HSE06@PBE calculations in GPAW give the electron affinity, band gap and ionisation energy shown below for 13 films with (001) faces. Prior to these runs, each structure was relaxed with PBE.

| crystal | crystal structure | film | electron affinity (eV) | band gap (eV) | ionisation energy (eV) |
|---|---|---|---|---|---|
| ZnSnO3(001) | C2/m | 6.0 Å | 5.6 | 3.3 | 8.911 |
| AgCl(001) | rock salt | 8.4 Å | 4.1 | 2.6 | 6.716 |
| SiGeO4(001) | P2_1/c | 9.4 Å | 4.1 | 4.4 | 8.506 |
| BaAg2SnS4(001) | I222 | 12.5 Å | 3.8 | 1.9 | 5.712 |
| AlPO4(001) | P2_1 | 9.0 Å | 3.6 | 5.6 | 9.208 |
| MgSiO3(001) | Pnma | 9.7 Å | 2.9 | 5.2 | 8.069 |
| NaSb(001) | P2_1/c | 16.7 Å | 2.6 | 1.2 | 3.763 |
| PbSeO3(001) | P2_1/m | 19.2 Å | 2.4 | 4.2 | 6.597 |
| NaBr(001) | rock salt | 6.0 Å | 2.0 | 5.4 | 7.391 |
| Na2SO4(001) | Fddd | 12.5 Å | 1.9 | 6.5 | 8.370 |
| KNaTe(001) | Pnma | 18.7 Å | 1.6 | 2.5 | 4.079 |
| ZrO2(001) | P4_2/mnm | 8.2 Å | 1.4 | 5.0 | 6.422 |
| BaSiN2(001) | Cmce | 3.8 Å | 1.3 | 2.3 | 3.571 |

AlPO4(001) shows the highest ionisation energy here (9.208 eV), while BaSiN2(001) shows the lowest (3.571 eV). A higher ionisation energy mostly goes with a larger band gap. One case against the tendency is ZnSnO3(001) versus NaBr(001): ionisation energy 8.911 eV against 7.391 eV, but band gap 3.3 eV against 5.4 eV, so the band gap of ZnSnO3(001) is smaller. Crystals that contain oxygen (7 in all) average 8.012 eV in ionisation energy, against 5.205 eV for the remaining ones.